## Calculated layer spacing and mean nearest-neighbour distance of sheets that contain selenium

This table gives the layer spacing and mean nearest-neighbour distance of 12 sheets that contain selenium. The values come from LDA calculations run in Quantum ESPRESSO.

| crystal | form | layer spacing (Å) | mean nearest-neighbour distance (Å) |
|---|---|---|---|
| PtSeS | 3 layers | 4.6691 | 2.422 |
| ZrSeS | turned 180°, S over Zr | 5.9148 | 2.571 |
| NbSe2 | 4 layers | 6.0514 | 2.570 |
| MoSeS | 3 layers | 6.1957 | 2.422 |
| PtSe2 | turned 180°, Se over Se | 6.2803 | 2.483 |
| MoSe2 | turned 180°, Se over Mo | 6.3570 | 2.501 |
| WSe2 | 2 layers | 6.3969 | 2.510 |
| MoTeSe | turned 180°, Se over Mo | 6.6127 | 2.575 |
| SnSe2 | turned 180°, Se over Se | 6.9031 | 2.690 |
| Al2TeSe | 2 layers | 8.2258 | 2.529 |
| TiNbSe | 2 layers | 9.4432 | 2.617 |
| Sb2Te2Se | 2 layers | 9.6078 | 2.927 |

In most cases, the crystal with the larger mean nearest-neighbour distance also has the larger layer spacing. Some pairs break this pattern. Against the trend, the layer spacing of ZrSeS is smaller than that of MoSe2, at 5.9148 Å against 6.3570 Å. This holds although the mean nearest-neighbour distance of ZrSeS is larger, at 2.571 Å against 2.501 Å.